**Table of c-axis lattice thermal conductivity at 300 K and lattice parameter c: crystals of space group I4_1/a that contain oxygen**

For this table we calculated the c-axis lattice thermal conductivity at 300 K and lattice parameter c of 13 crystals of space group I4_1/a that contain oxygen, using PBEsol as implemented in the unnamed code.

```json
[
  {"crystal": "HfGeO4", "c-axis lattice thermal conductivity at 300 K (W/(m K))": 8.9, "c (Å)": 10.4823},
  {"crystal": "ZrGeO4", "c-axis lattice thermal conductivity at 300 K (W/(m K))": 8.7, "c (Å)": 10.5370},
  {"crystal": "YVO4", "c-axis lattice thermal conductivity at 300 K (W/(m K))": 5.7, "c (Å)": 11.1311},
  {"crystal": "LuVO4", "c-axis lattice thermal conductivity at 300 K (W/(m K))": 4.9, "c (Å)": 10.9399},
  {"crystal": "ScVO4", "c-axis lattice thermal conductivity at 300 K (W/(m K))": 3.7, "c (Å)": 10.5478},
  {"crystal": "TiGeO4", "c-axis lattice thermal conductivity at 300 K (W/(m K))": 3.5, "c (Å)": 10.2164},
  {"crystal": "SrMoO4", "c-axis lattice thermal conductivity at 300 K (W/(m K))": 2.8, "c (Å)": 11.8995},
  {"crystal": "CaMoO4", "c-axis lattice thermal conductivity at 300 K (W/(m K))": 2.6, "c (Å)": 11.3048},
  {"crystal": "SrWO4", "c-axis lattice thermal conductivity at 300 K (W/(m K))": 2.3, "c (Å)": 11.8373},
  {"crystal": "BaMoO4", "c-axis lattice thermal conductivity at 300 K (W/(m K))": 2.1, "c (Å)": 12.6343},
  {"crystal": "CaWO4", "c-axis lattice thermal conductivity at 300 K (W/(m K))": 2.0, "c (Å)": 11.2530},
  {"crystal": "BaWO4", "c-axis lattice thermal conductivity at 300 K (W/(m K))": 1.9, "c (Å)": 12.5543},
  {"crystal": "MoPbO4", "c-axis lattice thermal conductivity at 300 K (W/(m K))": 1.2, "c (Å)": 11.9859}
]
```

Looking at c-axis lattice thermal conductivity at 300 K and lattice parameter c side by side, most crystals with a higher c-axis lattice thermal conductivity at 300 K show a smaller lattice parameter c. An example that goes the other way: the c-axis lattice thermal conductivity at 300 K of YVO4 (5.7 W/(m K)) is higher than that of TiGeO4 (3.5 W/(m K)), and still YVO4 has a larger lattice parameter c, 11.1311 Å compared with 10.2164 Å. SrMoO4 and CaWO4 also go against the tendency: SrMoO4 has the higher c-axis lattice thermal conductivity at 300 K of the two (2.8 W/(m K) against 2.0 W/(m K)), yet its lattice parameter c is larger (11.8995 Å against 11.2530 Å).